Calculations with PBE in CP2K gave the formation energy, density of states near the Fermi level and mean nearest-neighbour distance of 9 crystals that contain lanthanum, which the table reports. The mean atomic mass requires no calculation. It is fixed by the formula.

| crystal | structure | formation energy (eV/atom) | DOS within 0.2 eV of the Fermi level (states/eV per atom) | mean nearest-neighbour distance (Å) | mean atomic mass (u) |
|---|---|---|---|---|---|
| LaB6 | Pm-3m | −0.54 | 0.12 | 1.864 | 29.1 |
| LaTiBi2O6 | P3m1 | −1.83 | 0.42 | 2.278 | 70.1 |
| LaYRu4P4 | C2/m | −1.00 | 0.41 | 2.504 | 75.6 |
| LaVGe3 | P6_3/mmc | −0.53 | 0.45 | 2.682 | 81.5 |
| LaPd2Si | R-3m | −0.79 | 0.56 | 2.703 | 95.0 |
| LaPd2 | P6/mmm | −0.72 | 0.62 | 2.846 | 117.2 |
| NaLaHf2Te6 | Amm2 | −0.77 | 0.14 | 2.884 | 128.4 |
| LaIr3Si2 | P6/mmm | −0.85 | 0.32 | 2.600 | 128.6 |
| LaTe | rock salt | −1.57 | 0.60 | 3.252 | 133.3 |

The mean nearest-neighbour distance ranges from 1.864 Å for LaB6 to 3.252 Å for LaTe. The mean nearest-neighbour distance and the mean atomic mass tend to rise together: where the mean nearest-neighbour distance is larger, the mean atomic mass is mostly higher as well. Compared with LaIr3Si2, LaPd2Si has a larger mean nearest-neighbour distance (2.703 Å against 2.600 Å) but a mean atomic mass that is lower (95.0 u against 128.6 u). This pair runs against the tendency.